## Mean nearest-neighbour distance and transverse speed of sound in crystals that contain nickel

What follows is a table of mean nearest-neighbour distance and transverse speed of sound for 12 crystals that contain nickel, all of it calculated with MACE-MPA-0+D3(BJ) in MACE 0.3.16.

```
crystal                mean nearest-neighbour distance (Å)  transverse speed of sound (km/s)
ZrTiNi2Ge2 (P-4m2)                                    2.46                              3.25
Ti4Ni4SiGe3 (P-43m)                                   2.40                              3.35
ZrTi3Ni4Ge4 (P-43m)                                   2.43                              3.25
ZrNiSn (half-Heusler)                                 2.64                              3.00
Zr3TiNi4Ge4 (P-43m)                                   2.47                              3.23
TiNiSi (half-Heusler)                                 2.38                              3.75
CsRbNi2Cl6 (P-6m2)                                    2.63                              1.78
TiNiGe (half-Heusler)                                 2.42                              3.22
NiRuSi2 (P2_1)                                        2.34                              3.56
TiNiSn (half-Heusler)                                 2.55                              2.74
Ti4Ni4Si3Ge (P-43m)                                   2.38                              3.62
ZrNiGe (half-Heusler)                                 2.53                              3.21
```

The mean nearest-neighbour distance and the transverse speed of sound largely move against each other: the larger the one, the lower the other, as a rule. The tendency does not hold for ZrTiNi2Ge2 compared with TiNiGe. Although the mean nearest-neighbour distance of ZrTiNi2Ge2 is larger (2.46 Å against 2.42 Å), its transverse speed of sound, 3.25 km/s, is higher than the 3.22 km/s of TiNiGe. If I sort the table by transverse speed of sound, TiNiSi comes out on top at 3.75 km/s and CsRbNi2Cl6 at the bottom at 1.78 km/s.